I used SIESTA 5.4.2 with AM05 to calculate the effective electron mass and minimum direct gap of 8 crystals that contain carbon. The table collects the results. All calculations start from structures that I relaxed earlier with PBEsol. The column with the mean atomic mass is taken from the formula, not from the calculations.

```
crystal  structure  mean atomic mass (u)  electron mass (mₑ)  minimum direct gap (eV)
TiSiC2        P3m1                 24.99                0.46                    0.686
VTlC2          R3m                 69.84                0.21                    0.727
VInC2          R3m                 47.45                0.72                    1.206
VGaC2          R3m                 36.17                0.56                    1.395
VAlC2          R3m                 25.49                0.68                    1.464
SiC            R3m                 20.05                0.39                    3.035
Si2CO6        C222                 18.24                0.67                    6.237
Si2CO6          C2                 18.24                0.62                    6.417
```

As a rule, the minimum direct gap falls as the mean atomic mass rises in this table, though not in every case. One deviation concerns VInC2 and TiSiC2: with 47.45 u against 24.99 u, VInC2 has the higher mean atomic mass, yet its minimum direct gap, 1.206 eV, is larger than the 0.686 eV of TiSiC2.